**Calculated electron affinity, ionisation energy and band gap of films that contain carbon**

For 17 films that contain carbon, the table gives the electron affinity, ionisation energy and band gap as HSE06@PBE calculations in GPAW 26.7.0 yield them. A prior relaxation with r2SCAN supplies the crystal structures for these calculations.

| crystal | crystal structure | film | electron affinity (eV) | ionisation energy (eV) | band gap (eV) |
|---|---|---|---|---|---|
| BaMgC2O6(11-20) | R-3m | 7.5 Å | 2.09 | 7.8 | 5.7 |
| NaCNO(11-20) | R3m | 5.2 Å | 1.29 | 7.0 | 5.7 |
| LiC(100) | Immm | 5.4 Å | 2.23 | 6.8 | 4.6 |
| CsCSN(100) | Pnma | 11.9 Å | 1.12 | 6.3 | 5.1 |
| BaCSNCl(010) | P2_1/m | 7.0 Å | 1.20 | 6.1 | 4.9 |
| MgCd2C3N6(010) | C2/m | 15.5 Å | 2.32 | 5.7 | 3.4 |
| Si2GeC5(010) | Cm | 6.0 Å | 4.46 | 5.6 | 1.1 |
| Na5LiC6(010) | Imm2 | 6.1 Å | 0.99 | 5.6 | 4.6 |
| SiC(10-10) | P6_3mc | 10.7 Å, H-capped | 2.00 | 5.6 | 3.6 |
| Al2CO(11-20) | P-6m2 | 5.2 Å | 2.70 | 5.4 | 2.7 |
| SnC(110) | zinc blende | 5.4 Å, H-capped | 2.09 | 5.1 | 3.1 |
| LaCO(010) | C2/m | 5.9 Å | 0.83 | 5.1 | 4.3 |
| Na2PdC2(11-20) | P-3m1 | 8.9 Å | 2.99 | 4.6 | 1.6 |
| MgAl2C2(10-11) | P-3m1 | 10.5 Å | 1.71 | 4.1 | 2.4 |
| Rb2PdC2(11-20) | P-3m1 | 8.0 Å | 1.76 | 3.6 | 1.8 |
| Rb2PtC2(11-20) | P-3m1 | 8.2 Å | 1.76 | 3.1 | 1.3 |
| Cs2PtC2(11-20) | P-3m1 | 8.6 Å | 1.46 | 2.8 | 1.3 |

MgCd2C3N6(010) and Si2GeC5(010) have nearly the same ionisation energy, 5.7 eV and 5.6 eV, but their band gap differs clearly: 3.4 eV against 1.1 eV. Crystals with a higher ionisation energy tend to have a larger band gap as well. Si2GeC5(010) and MgAl2C2(10-11) run against this trend: Si2GeC5(010) has the higher ionisation energy (5.6 eV against 4.1 eV), yet its band gap is smaller, 1.1 eV against 2.4 eV.